The table lists lattice parameter a and Fermi velocity for 17 crystals with the Heusler structure. All values were calculated with r2SCAN in GPAW.

```
crystal  a (Å)  mean Fermi velocity (×10⁵ m/s)
LiCo2Ge  5.558                            5.06
LiCu2Si  5.724                           10.98
LiGa2Co  5.824                            5.87
AlNi2W   5.871                            4.09
Ni2AuSi  5.872                            6.91
Co2ReGe  5.877                            5.14
Al2CoAg  6.021                            5.25
AlCu2Ag  6.037                           13.05
MnCo2Pb  6.079                            3.98
ScGaCu2  6.145                            6.47
CuRu2Sn  6.175                            4.01
Li2CuSb  6.326                            6.18
TiZnAg2  6.364                            4.42
TiPd2Sn  6.426                            3.71
ZrAlPd2  6.430                            4.49
LiPdSn2  6.736                            8.27
LiSnPb2  7.558                            8.50
```

The Fermi velocity and the lattice parameter a show no clear relation in this table. Split the table by whether the crystals contain copper. The 5 that do have a mean Fermi velocity of 8.14 ×10⁵ m/s. The others have a mean of 5.47 ×10⁵ m/s.